Let's look at 14 films with (11-20) faces. We use GPAW with WC to calculate their electron affinity, ionisation energy and minimum direct gap, and the table sums them up. We take the crystal structures as relaxed beforehand with PBEsol, and compute everything here on top of them.

```json
[
  {"crystal": "MgZnSe2(11-20)", "crystal structure": "R3m", "film": "8.2 Å", "electron affinity (eV)": 3.7, "ionisation energy (eV)": 6.0, "minimum direct gap (eV)": 2.27},
  {"crystal": "ZnSe(11-20)", "crystal structure": "wurtzite", "film": "4.0 Å", "electron affinity (eV)": 3.0, "ionisation energy (eV)": 6.0, "minimum direct gap (eV)": 3.02},
  {"crystal": "Mg3HgTe2S2(11-20)", "crystal structure": "P3m1", "film": "4.3 Å", "electron affinity (eV)": 3.2, "ionisation energy (eV)": 5.9, "minimum direct gap (eV)": 2.75},
  {"crystal": "AlP(11-20)", "crystal structure": "wurtzite", "film": "7.7 Å", "electron affinity (eV)": 4.1, "ionisation energy (eV)": 5.9, "minimum direct gap (eV)": 1.81},
  {"crystal": "Al2GaP3(11-20)", "crystal structure": "P3m1", "film": "7.7 Å", "electron affinity (eV)": 4.4, "ionisation energy (eV)": 5.7, "minimum direct gap (eV)": 1.46},
  {"crystal": "Hg2SeS(11-20)", "crystal structure": "P3m1", "film": "8.5 Å", "electron affinity (eV)": 4.7, "ionisation energy (eV)": 5.6, "minimum direct gap (eV)": 0.88},
  {"crystal": "Zn2TeS(11-20)", "crystal structure": "R3m", "film": "8.1 Å", "electron affinity (eV)": 3.6, "ionisation energy (eV)": 5.5, "minimum direct gap (eV)": 1.91},
  {"crystal": "AlIn3P4(11-20)", "crystal structure": "P3m1", "film": "10.2 Å", "electron affinity (eV)": 3.9, "ionisation energy (eV)": 5.4, "minimum direct gap (eV)": 1.53},
  {"crystal": "AlBPN(11-20)", "crystal structure": "R3m", "film": "6.3 Å", "electron affinity (eV)": 3.9, "ionisation energy (eV)": 5.3, "minimum direct gap (eV)": 1.63},
  {"crystal": "In2AsN(11-20)", "crystal structure": "R3m", "film": "3.9 Å", "electron affinity (eV)": 3.6, "ionisation energy (eV)": 5.1, "minimum direct gap (eV)": 1.70},
  {"crystal": "Mg3Te2S(11-20)", "crystal structure": "P-3m1", "film": "8.0 Å", "electron affinity (eV)": 3.9, "ionisation energy (eV)": 5.0, "minimum direct gap (eV)": 1.12},
  {"crystal": "BaPbH6(11-20)", "crystal structure": "R-3m", "film": "7.2 Å", "electron affinity (eV)": 4.2, "ionisation energy (eV)": 4.7, "minimum direct gap (eV)": 0.65},
  {"crystal": "NaBiS2(11-20)", "crystal structure": "R-3m", "film": "6.0 Å", "electron affinity (eV)": 4.0, "ionisation energy (eV)": 4.5, "minimum direct gap (eV)": 0.49},
  {"crystal": "SrAl2Si2(11-20)", "crystal structure": "P-3m1", "film": "8.4 Å", "electron affinity (eV)": 3.2, "ionisation energy (eV)": 3.6, "minimum direct gap (eV)": 0.80}
]
```

- The minimum direct gap runs from 0.49 eV for NaBiS2(11-20) up to 3.02 eV for ZnSe(11-20).
- If we compare any two crystals, the one with the higher ionisation energy most often has the larger minimum direct gap as well.
- Hg2SeS(11-20) breaks this: its ionisation energy is 5.6 eV against 5.1 eV for In2AsN(11-20), so it has the higher ionisation energy, yet its minimum direct gap of 0.88 eV is smaller than the 1.70 eV of In2AsN(11-20).
- If we split the table, the 3 crystals that contain zinc average 2.40 eV in minimum direct gap, while the rest average 1.35 eV.